**Crystals of four elements: volume per atom, maximum zone-centre phonon frequency without LO shift, formation energy and minimum optical phonon frequency**

The table lists 13 crystals of four elements. For each one it gives the volume per atom, maximum zone-centre phonon frequency without LO shift, formation energy and minimum optical phonon frequency. All values were calculated with r2SCAN in the unnamed plane-wave code.

```
crystal      structure  volume per atom (Å³)  max. phonon at Γ, no LO shift (cm⁻¹)  formation energy (eV/atom)  min. optical phonon at Γ (cm⁻¹)
InBPN             P3m1                 13.88                                 913.3                     -0.2402                              135
Sr4TiSnO8         C2/m                 14.19                                 813.4                     -2.9928                               50
SrLi2Ta2O7      I4/mmm                 11.81                                 789.3                     -3.0476                               73
Cd2Ag3BiO6        C2/m                 15.70                                 578.5                     -0.8067                               37
MgCdPb2N4          I-4                 16.05                                 543.8                      0.2771                               96
Na2CuPS4           I-4                 20.93                                 514.4                     -0.8266                               54
AlGa2AsP2       C222_1                 21.12                                 438.3                     -0.5631                               93
LiAlCo4Se8       F-43m                 18.67                                 371.3                     -0.5645                              108
MgGeAsP     I2_12_12_1                 23.31                                 366.0                     -0.3784                               94
Al2In2CoAu        R-3m                 19.35                                 343.6                     -0.2074                               76
ZnHgSeS           P3m1                 24.29                                 313.7                     -0.5475                               15
MnInNiRh          Pmmm                 14.64                                 241.8                     -0.3468                              112
CdSnPb2Se4         R3m                 27.23                                 159.6                     -0.5976                               35
```

SrLi2Ta2O7 has the smallest volume per atom of all entries. CdSnPb2Se4 has the largest volume per atom. As a rule, a higher maximum zone-centre phonon frequency without LO shift comes with a smaller volume per atom. There may be exceptions. Not all crystals follow it. Na2CuPS4 has a higher maximum zone-centre phonon frequency without LO shift than MnInNiRh, 514.4 cm⁻¹ versus 241.8 cm⁻¹. Its volume per atom, however, is larger: 20.93 Å³ versus 14.64 Å³. 3 crystals in the table contain selenium. Their mean volume per atom is 23.40 Å³. For the others, the mean is 17.10 Å³. Whether all of these crystals can be made is not clear from these calculations. Some of them exist only on paper.